Table of elastic constant C11 and Debye temperature for crystals that contain phosphorus

The table lists the elastic constant C11 and Debye temperature of 15 crystals that contain phosphorus, as calculated with PET-OMAD-S in UPET. The column of mean atomic mass requires no calculation, as it is determined by the formula.

| crystal | structure | mean atomic mass (u) | C11 (GPa) | elastic Debye temperature (K) |
|---|---|---|---|---|
| B4PN3 | P-43m | 14.53 | 533 | 1435.3 |
| Li2CuPS4 | I-4 | 29.58 | 65 | 327.9 |
| AlGaBP3 | P3m1 | 33.41 | 164 | 525.5 |
| LiZnP | half-Heusler | 34.43 | 131 | 502.4 |
| Al3AsP2 | I-4m2 | 36.30 | 140 | 450.4 |
| B5Sb2P3 | R3m | 39.05 | 272 | 619.3 |
| GaAlP2 | P3m1 | 39.66 | 141 | 439.9 |
| Al3In3PN5 | P3m1 | 43.87 | 160 | 306.5 |
| Ga3InB2P6 | P-4m2 | 44.29 | 177 | 458.9 |
| AlGa3P4 | P3m1 | 45.01 | 141 | 416.6 |
| Al2SbP | P-4m2 | 51.67 | 116 | 352.6 |
| CuAg2PS4 | I-4 | 54.81 | 95 | 249.6 |
| Ga3As2P | I-4m2 | 65.00 | 129 | 330.3 |
| Ga2SbP | P3m1 | 73.05 | 104 | 287.0 |
| PtP2 | Pa-3 | 85.68 | 360 | 434.9 |

- Among these crystals, the elastic constant C11 of B4PN3 is the highest, at 533 GPa. That of Li2CuPS4 is the lowest, at 65 GPa.
- As a general tendency, the Debye temperature is higher where the elastic constant C11 is higher.
- An exception is found in Al3In3PN5 and LiZnP: although the elastic constant C11 of Al3In3PN5 is higher (160 GPa against 131 GPa), its Debye temperature is lower than that of LiZnP (306.5 K against 502.4 K).
- For the 4 crystals that contain boron, the elastic constant C11 averages 286 GPa. The other crystals average 144 GPa.